### Point defects in crystals that contain vanadium: change in volume per atom and distance to the site's neighbours

For 9 point defects in crystals that contain vanadium, the change in volume per atom and distance to the site's neighbours given here were computed with PBEsol, using VASP 6.6.1.

```json
[
  {"crystal": "V2Pb3O8", "crystal structure": "C2", "defect": "In-doped, cell of 26 atoms", "change in volume (%)": -2.4, "mean distance to neighbours (Å)": 2.56},
  {"crystal": "VC", "crystal structure": "rock salt", "defect": "N-doped, cell of 32 atoms", "change in volume (%)": -0.1, "mean distance to neighbours (Å)": 2.11},
  {"crystal": "Ta2NbVO10", "crystal structure": "Pm", "defect": "10% N", "change in volume (%)": 0.1, "mean distance to neighbours (Å)": 1.86},
  {"crystal": "V3Al3N8", "crystal structure": "P-6", "defect": "6.25% C", "change in volume (%)": 0.6, "mean distance to neighbours (Å)": 1.91},
  {"crystal": "Ti3VSi8", "crystal structure": "C222", "defect": "Hf-doped, cell of 24 atoms", "change in volume (%)": 1.9, "mean distance to neighbours (Å)": 2.72},
  {"crystal": "V2Co3Si4", "crystal structure": "P-3m1", "defect": "16.7% Pd", "change in volume (%)": 3.3, "mean distance to neighbours (Å)": 2.47},
  {"crystal": "VInC2", "crystal structure": "R3m", "defect": "7.14% P", "change in volume (%)": 3.6, "mean distance to neighbours (Å)": 2.41},
  {"crystal": "Nb3V2CN4", "crystal structure": "Amm2", "defect": "25% B", "change in volume (%)": 4.1, "mean distance to neighbours (Å)": 2.34},
  {"crystal": "Ti3VC2N2", "crystal structure": "R3m", "defect": "25% S", "change in volume (%)": 6.1, "mean distance to neighbours (Å)": 2.49}
]
```

The largest change in volume per atom in the set belongs to Ti3VC2N2 with 25% S (6.1 %), and the smallest belongs to In-doped V2Pb3O8 (-2.4 %). Across these crystals, knowing the change in volume per atom says little about the distance to the site's neighbours.